### Crystals of three elements: effective electron mass and static permittivity

The table lists the effective electron mass and static permittivity of 11 crystals of three elements, which we calculate with PBE in VASP 6.6.1.

| crystal | electron mass (mₑ) | static relative permittivity |
|---|---|---|
| TiPtSi (half-Heusler) | 0.53 | 23.5 |
| Zn3CdF8 (Pm-3m) | 0.38 | 16.9 |
| ZrGeO4 (Pmn2_1) | 0.38 | 24.1 |
| MgTiO3 (R3m) | 0.45 | 61.4 |
| TaTl3Se4 (I-43m) | 1.01 | 21.3 |
| NbNO (I4_1md) | 0.40 | 86.9 |
| Mg3ZnO4 (Cmmm) | 0.30 | 13.7 |
| K8SeO3 (Pm-3m) | 0.37 | 11.7 |
| Ba2Br2O (Cmmm) | 0.62 | 13.3 |
| K2CO3 (P6_3/mmc) | 0.61 | 9.3 |
| AlAuO2 (R-3m) | 0.52 | 12.7 |

The static permittivity and the effective electron mass show no clear relation in this table. Crystals that contain oxygen, 8 in number, reach a mean effective electron mass of 0.46 mₑ, while the others reach 0.64 mₑ.